## Point defects in crystals that contain boron and their calculated change in volume per atom and distance to the site's neighbours

Listed below are the calculated change in volume per atom and distance to the site's neighbours of 10 point defects in crystals that contain boron. The calculations were done with r2SCAN in the unnamed code.

| crystal | crystal structure | defect | change in volume (%) | mean distance to neighbours (Å) |
|---|---|---|---|---|
| ScB2 | P6/mmm | P-doped, cell of 24 atoms | 2.6 | 1.94 |
| B | R-3m | Ge-doped, cell of 48 atoms | 3.3 | 2.01 |
| RuB2 | Pmmn | P-doped, cell of 24 atoms | 3.7 | 2.04 |
| FeCo3B4 | Pm | Cu-doped, cell of 32 atoms | 0.7 | 2.17 |
| TiB2 | P6/mmm | 12.5% Nb | 1.1 | 2.40 |
| TaB2 | P6/mmm | Hf-doped, cell of 24 atoms | 0.9 | 2.45 |
| AlB2 | P6/mmm | Ge-doped, cell of 24 atoms | 3.0 | 2.46 |
| Mo3B2 | P4/mbm | Cr-doped, cell of 30 atoms | -1.2 | 2.58 |
| UReB4 | Cmmm | Nb-doped, cell of 24 atoms | -2.1 | 2.75 |
| BaB6 | Pm-3m | Sr-doped, cell of 56 atoms | -0.7 | 3.13 |

Among the crystals in the table, P-doped RuB2 has the largest change in volume per atom (3.7 %) and Nb-doped UReB4 has the smallest change in volume per atom (-2.1 %). In most cases, a larger distance to the site's neighbours goes together with a smaller change in volume per atom. The trend does not hold for Ge-doped AlB2 and Cu-doped FeCo3B4. Although Ge-doped AlB2 has the larger distance to the site's neighbours of the two (2.46 Å against 2.17 Å), its change in volume per atom is larger than that of Cu-doped FeCo3B4 (3.0 % against 0.7 %).